We used VASP 6.6.1 with mBJ to calculate the effective electron mass and effective hole mass of 8 crystals that contain oxygen, and the table summarizes what came out. Before the calculations, the structures were relaxed with a different method, PBEsol. The mean atomic mass listed in the table is taken from the formula rather than from the calculations.

```
crystal      structure  electron mass (mₑ)  mean atomic mass (u)  hole mass (mₑ)
Li2NbBiO6           R3                 1.1                  41.2            3.05
V2O5              C2/c                 1.5                  26.0            2.11
Sc2AsPO8         I-4m2                 0.9                  27.0            4.03
Mg2AlGa3O8        R-3m                 0.4                  29.5            1.70
NaTiSnBiO6          R3                 0.6                  49.5            1.91
SiGeO4            Cmmm                 0.4                  27.5            1.45
Si3GeAs4SeO         P1                 0.5                  55.2            0.35
Zr3SiO8           C2/m                 0.8                  35.8            3.07
```

Averaged over the 3 crystals that contain silicon, the effective electron mass is 0.6 mₑ, whereas the remaining crystals average 0.9 mₑ. As a rule, though not in every case, the crystals with a larger effective hole mass are also those with a larger effective electron mass. A counterexample is Sc2AsPO8, whose effective hole mass (4.03 mₑ) is larger than that of V2O5 (2.11 mₑ) but whose effective electron mass (0.9 mₑ) is smaller than the value for V2O5 (1.5 mₑ).